A table of crystals that contain lead and their density, elastic constant C11 and elastic constant C33

This table covers 17 crystals that contain lead. Its columns show the density, elastic constant C11 and elastic constant C33. Each value is the result of a calculation with PBEsol, done in the unnamed plane-wave code.

\begin{tabular}{lrrr}
\hline
crystal & density (g/cm³) & C11 (GPa) & C33 (GPa) \\
\hline
SrHf2PbO6 (P4/mmm) & 8.9 & 353 & 355 \\
ZrAl2PbO6 (P4/mmm) & 7.3 & 364 & 347 \\
Ti2GePbO6 (P4/mmm) & 6.7 & 322 & 328 \\
NaLaPb2O6 (P4/mmm) & 7.5 & 218 & 216 \\
ZnPdRuPb (P4mm) & 12.4 & 199 & 208 \\
Si11Pb (P3m1) & 3.4 & 142 & 158 \\
MgPbSeS (P4/mmm) & 6.0 & 102 & 148 \\
La2TiPbO6 (R-3) & 7.1 & 217 & 145 \\
Ge11Pb (P3m1) & 5.8 & 111 & 131 \\
Si3Ge6SnPb2 (P31m) & 5.7 & 99 & 129 \\
MgPb2S3 (P-3m1) & 6.5 & 100 & 104 \\
Pb4Bi2O (I4/mmm) & 10.5 & 92 & 101 \\
CdPb2SeS2 (P-3m1) & 7.6 & 93 & 91 \\
SnPbSeS (R3m) & 7.0 & 98 & 83 \\
CdPbTeSe (R3m) & 7.9 & 84 & 76 \\
Ca3La3CdPb (R-3m) & 5.7 & 59 & 67 \\
K4PbP2 (R-3m) & 2.7 & 28 & 24 \\
\hline
\end{tabular}

The elastic constant C11 ranges from 28 GPa for K4PbP2 up to 364 GPa for ZrAl2PbO6. Sort the crystals by elastic constant C11, and the elastic constant C33 mostly climbs along with it. La2TiPbO6 and Si11Pb go against the trend. The elastic constant C11 is 217 GPa for La2TiPbO6 and 142 GPa for Si11Pb. But the elastic constant C33 is 145 GPa for La2TiPbO6 and 158 GPa for Si11Pb, so it is lower for La2TiPbO6.